Calculated density of states near the Fermi level and c-axis product of resistivity and mean free path of crystals that contain rhodium

Unnamed-code calculations with r2SCAN gave the density of states near the Fermi level and c-axis product of resistivity and mean free path of the 12 crystals that contain rhodium tabulated below.

| crystal | DOS within 0.2 eV of the Fermi level (states/eV per atom) | c-axis product of resistivity and mean free path (×10⁻¹⁶ Ω m²) |
|---|---|---|
| LaRhSi3 (I4mm) | 0.335 | 18.28 |
| LaRh2B2C (I4/mmm) | 0.331 | 21.79 |
| RhRu5 (P-6m2) | 0.870 | 5.41 |
| CuRh (P-3m1) | 1.069 | 8.00 |
| TaCuRhRu (P4mm) | 0.412 | 22.61 |
| RhRu (P3m1) | 1.034 | 7.57 |
| NbCo2Rh (P4/mmm) | 0.696 | 9.56 |
| SrRh2P2 (I4/mmm) | 0.577 | 17.05 |
| TiTaRhRu (P4mm) | 0.774 | 7.33 |
| RhW (P4/mmm) | 0.442 | 8.69 |
| Al3NiRh2 (P-3m1) | 0.607 | 9.53 |
| NbAlRhMo (P4mm) | 0.809 | 14.90 |

The largest c-axis product of resistivity and mean free path belongs to TaCuRhRu (22.61 ×10⁻¹⁶ Ω m²), the smallest c-axis product of resistivity and mean free path to RhRu5 (5.41 ×10⁻¹⁶ Ω m²). As a rule, the c-axis product of resistivity and mean free path is smaller where the density of states near the Fermi level is higher. Against this, NbAlRhMo has a higher density of states near the Fermi level than RhW (0.809 states/eV per atom against 0.442 states/eV per atom) but a larger c-axis product of resistivity and mean free path (14.90 ×10⁻¹⁶ Ω m² against 8.69 ×10⁻¹⁶ Ω m²).